**Minimum direct gaps of crystals of space group Pnnm from calculation**

We calculated the minimum direct gaps of 13 crystals of space group Pnnm using HSE06 as implemented in VASP, and the results are collected in the following table. Prior to these calculations, all structures were relaxed with r2SCAN. The mean atomic mass requires no calculation, as it is fixed by the chemical formula.

| crystal | mean atomic mass (u) | minimum direct gap (eV) |
|---|---|---|
| AlS | 29.5 | 2.710 |
| AlSe | 53.0 | 2.376 |
| SiC | 20.0 | 2.846 |
| InS | 73.4 | 2.548 |
| GaS | 50.9 | 2.939 |
| Cs2O | 93.9 | 2.239 |
| FeTe2 | 103.7 | 1.440 |
| FeS2 | 40.0 | 3.077 |
| OsS2 | 84.8 | 1.264 |
| OsSb2 | 144.6 | 1.400 |
| RuP2 | 54.3 | 1.788 |
| SiSn | 73.4 | 0.724 |
| RuSb2 | 114.9 | 0.960 |

A smaller minimum direct gap is mostly found in crystals whose mean atomic mass is higher. Not all pairs follow the trend. For FeTe2, the mean atomic mass is higher than for SiSn (103.7 u against 73.4 u), while the minimum direct gap of FeTe2 (1.440 eV) is larger than that of SiSn (0.724 eV). An additional exception appears for GaS and AlS, where the higher mean atomic mass belongs to GaS (50.9 u, as opposed to 29.5 u) even though the minimum direct gap of GaS is larger (2.939 eV compared with 2.710 eV). Replacing one element by its heavier group neighbour does not change the minimum direct gap in a consistent direction along the series AlS 2.710 eV, GaS 2.939 eV, InS 2.548 eV. The minimum direct gap ranges from 0.724 eV for SiSn to 3.077 eV for FeS2. A mean minimum direct gap of 2.508 eV is found for the 5 crystals that contain sulfur, against 1.722 eV for the remaining crystals.